The following 7 crystals of space group Pnma were calculated with PET-OMat-S+D3(BJ) in UPET, and the table reports their longitudinal speed of sound and lattice parameter a.

```
crystal,longitudinal speed of sound (km/s),a (Å)
LaInSe3,3.6,7.7658
LaYSe3,4.0,7.7393
KBaI3,2.1,9.3047
Li3NbO4,5.3,11.0757
Na3LiGe4,3.4,7.0411
LaScSe3,4.3,7.5263
Cs3LiGe4,2.4,8.1459
```

The longitudinal speeds of sound and lattice parameters a listed here do not follow each other in any evident way. The longitudinal speeds of sound range from 2.1 km/s for KBaI3 to 5.3 km/s for Li3NbO4.